The following values of minimum direct gap, Debye temperature, shear modulus and longitudinal speed of sound were obtained by calculation for 7 crystals of space group P2_1/c. All calculations used PBEsol as implemented in the unnamed code.

```
crystal	minimum direct gap (eV)	elastic Debye temperature (K)	shear modulus (GPa)	longitudinal speed of sound (km/s)
AgSb2	0.56	175	17	3.28
ZrSe2	0.53	251	28	3.78
Ca2SnO4	2.62	310	22	4.10
ZrS2	0.85	365	39	5.30
Ca2SiO4	4.81	526	43	7.02
ZrO2	3.64	577	91	7.19
TiO2	2.31	734	102	8.48
```

Among these crystals the shear modulus is highest for TiO2 (102 GPa) and lowest for AgSb2 (17 GPa). A higher Debye temperature mostly goes together with a higher shear modulus in this table. Against the tendency, Ca2SnO4 shows a higher Debye temperature than ZrSe2 (310 K against 251 K) together with a lower shear modulus (22 GPa against 28 GPa). Averaged over the 4 crystals that contain oxygen, the shear modulus is 64 GPa, against 28 GPa for the remaining crystals. The series ZrO2 91 GPa, ZrS2 39 GPa, ZrSe2 28 GPa replaces one element by the next heavier member of its group each time. The shear modulus decreases at every step.